Formation energy, density and volume per atom, computed for crystals of space group Amm2 that contain tin

Values of formation energy, density and volume per atom for 10 crystals of space group Amm2 that contain tin are given below. They were computed with the unnamed code using PBEsol. The mean atomic mass is not a calculated result. It follows from the chemical formula.

```
crystal        formation energy (eV/atom)  density (g/cm³)  volume per atom (Å³)  mean atomic mass (u)
Sr2ZrSnO6                          −2.810              5.8                 13.75                  48.1
ZrHfSn2Pb4O12                      −1.998              9.1                 13.99                  76.4
MoSnO5                             −1.684              5.0                 13.92                  42.1
NbSn2BiO6                          −1.670              6.4                 16.37                  63.5
InNiSn                             −0.082              8.5                 18.93                  97.4
LiMg14Sn                           −0.048              2.2                 22.19                  29.1
Ni5AgAu7Sn3                         0.015             14.0                 15.80                 133.5
GaCu2Ag4Sn                          0.017              9.7                 15.93                  93.4
Au2SnSbP                            0.082              8.9                 24.89                 133.1
SiGe3SnPb2C                         0.499              6.7                 24.51                  98.9
```

Crystals with a higher formation energy tend to have a larger volume per atom. Ni5AgAu7Sn3 and NbSn2BiO6 do not follow this tendency. The formation energy of Ni5AgAu7Sn3 is higher (0.015 eV/atom vs. −1.670 eV/atom), yet its volume per atom is smaller than that of NbSn2BiO6 (15.80 Å³ vs. 16.37 Å³). Crystals that contain oxygen (4 entries) have a mean volume per atom of 14.51 Å³, the others one of 20.38 Å³.